# Point defects in crystals that contain tellurium: change in volume per atom and distance to the site's neighbours

We calculated the change in volume per atom and distance to the site's neighbours of 11 point defects in crystals that contain tellurium. The method was PBE+D3(BJ). The program was Quantum ESPRESSO. The results are collected in the table below.

<table>
<tr><th>crystal</th><th>crystal structure</th><th>defect</th><th>change in volume (%)</th><th>mean distance to neighbours (Å)</th></tr>
<tr><td>Hg4TeSe2S</td><td>Amm2</td><td>25% Cu</td><td>-9.34</td><td>2.45</td></tr>
<tr><td>Cd6TeS5</td><td>P3m1</td><td>16.7% Li</td><td>-3.23</td><td>2.46</td></tr>
<tr><td>InTe</td><td>P6_3/mmc</td><td>P-doped, cell of 32 atoms</td><td>-2.23</td><td>2.55</td></tr>
<tr><td>Bi3Te2S</td><td>P-3m1</td><td>25% B</td><td>-1.78</td><td>2.51</td></tr>
<tr><td>Bi2Te3</td><td>R-3m</td><td>25% Pb</td><td>-1.01</td><td>3.19</td></tr>
<tr><td>BiSb5Te6</td><td>P3m1</td><td>6.67% Ge</td><td>-0.94</td><td>2.78</td></tr>
<tr><td>GaIn3TeSe3</td><td>P3m1</td><td>16.7% As</td><td>-0.68</td><td>2.61</td></tr>
<tr><td>Sb2TeSe2</td><td>R3m</td><td>Bi-doped, +3% biaxial strain in the (0001) plane, cell of 35 atoms</td><td>-0.59</td><td>3.05</td></tr>
<tr><td>Bi2Te2Se</td><td>R-3m</td><td>25% Sb, −1% biaxial strain in the (0001) plane</td><td>-0.18</td><td>3.12</td></tr>
<tr><td>GaIn3Te4</td><td>P3m1</td><td>Pb-doped, cell of 32 atoms</td><td>0.49</td><td>2.99</td></tr>
<tr><td>In8Te2Se3S3</td><td>P3m1</td><td>12.5% Pb</td><td>2.31</td><td>2.93</td></tr>
</table>

A pattern appears when we sort by distance to the site's neighbours. As the distance to the site's neighbours becomes larger, the change in volume per atom mostly becomes larger. Some crystals may break the pattern. Here is one exception. The distance to the site's neighbours of Bi2Te3 with 25% Pb is 3.19 Å, and that of In8Te2Se3S3 with 12.5% Pb is 2.93 Å. So Bi2Te3 with 25% Pb has the larger distance to the site's neighbours. But the change in volume per atom of Bi2Te3 with 25% Pb is smaller: -1.01 %, compared with 2.31 % for In8Te2Se3S3 with 12.5% Pb. Let us compare averages. The 4 crystals that contain sulfur have a mean distance to the site's neighbours of 2.59 Å. The rest have a mean distance to the site's neighbours of 2.90 Å. The distance to the site's neighbours is largest for Bi2Te3 with 25% Pb. Its value is 3.19 Å. The distance to the site's neighbours is smallest for Hg4TeSe2S with 25% Cu. Its value is 2.45 Å.